## Calculated distance to the site's neighbours, change in volume per atom and maximum gap near the Fermi level of lithium-doped crystals that contain selenium

The table lists the distance to the site's neighbours, change in volume per atom and maximum gap near the Fermi level of 6 lithium-doped crystals that contain selenium. All values were calculated with PBE in GPAW 26.7.0.

| crystal | crystal structure | defect | mean distance to neighbours (Å) | change in volume (%) | max. gap near the Fermi level (eV) |
|---|---|---|---|---|---|
| ZnSe | zinc blende | Li-doped, cell of 32 atoms | 2.502 | -0.207 | 1.3 |
| Zn4TeSe3 | P-43m | Li-doped, cell of 32 atoms | 2.559 | -0.254 | 1.1 |
| ZnBeTeSe | P3m1 | Li-doped, cell of 36 atoms | 2.588 | 1.179 | 1.2 |
| MgZnSe2 | R-3m | Li-doped, cell of 28 atoms | 2.765 | 0.087 | 0.7 |
| Ge3TeSeS | Cm | Li-doped, −1.5% biaxial strain in the (11-20) plane, cell of 24 atoms | 2.872 | -1.631 | 0.5 |
| ScSnSe2I | I-4m2 | Li-doped, cell of 25 atoms | 2.993 | -3.474 | 1.1 |

There is a trend in the table. Crystals with a larger distance to the site's neighbours tend to have a smaller maximum gap near the Fermi level. Compare Li-doped ScSnSe2I with Li-doped MgZnSe2. The distance to the site's neighbours is larger for Li-doped ScSnSe2I (2.993 Å) than for Li-doped MgZnSe2 (2.765 Å). But the maximum gap near the Fermi level of Li-doped ScSnSe2I (1.1 eV) is larger than that of Li-doped MgZnSe2 (0.7 eV).